## Calculated density of states near the Fermi level and work function of films that contain zirconium

This table contains density of states near the Fermi level and work function of 10 films that contain zirconium, computed at the LDA level with GPAW 26.7.0. The geometries used here were obtained from an earlier relaxation with r2SCAN.

```
crystal	crystal structure	film	DOS within 0.2 eV of the Fermi level (states/eV per atom)	work function (eV)
SrZrPI(11-20)	R3m	6.1 Å	0.7	2.87
Zr2Cu(001)	I4/mmm	22.1 Å	1.1	4.16
ZrHfC2(10-10)	R-3m	5.7 Å	0.7	4.20
Zr3AlIn2(110)	P4/mmm	4.4 Å	2.0	3.90
ZrBeB(11-20)	P-6m2	5.1 Å	0.5	4.09
Zr2Fe(101)	I4/mcm	10.4 Å	1.3	3.97
ZrTa2C3(001)	I4/mmm	20.3 Å	0.4	4.07
ZrTi2(11-20)	P-6m2	9.4 Å	1.6	4.38
ZrTiSi2Ge2(100)	C2	6.6 Å	0.6	4.37
ZrTiCN(110)	P4/mmm	11.2 Å	0.4	3.47
```

In these data, the density of states near the Fermi level gives no clear indication of the work function. ZrTi2(11-20) shows the largest work function of the table and SrZrPI(11-20) the smallest.